**Computed values of volume per atom and density for crystals of space group Cm**

The following table holds calculated volume per atom and density for 8 crystals of space group Cm. The calculations used PBEsol and were run in VASP 6.6.1. The mean atomic mass is not a result of the calculations but follows directly from the formula.

```
crystal     volume per atom (Å³)  density (g/cm³)  mean atomic mass (u)
Cd5HgTe5Se                33.236            6.160                   123
Cd3HgTe3S                 31.819            6.215                   119
Si2Sn3                    28.222            4.852                    82
Ge9Sn                     24.230            5.293                    77
NiPd7B4                   12.080            9.701                    71
Si7Ge2SnC2                17.509            3.830                    40
LiAgF2                    11.480            5.526                    38
Sc3AlGaN5                 10.334            4.846                    30
```

The largest volume per atom in the table belongs to Cd5HgTe5Se, the smallest volume per atom to Sc3AlGaN5. In most cases, where the mean atomic mass is higher, the volume per atom is larger too. The tendency does not hold for NiPd7B4 and Si7Ge2SnC2. Although NiPd7B4 has a higher mean atomic mass (71 u, compared with 40 u), its volume per atom is smaller: 12.080 Å³ against 17.509 Å³.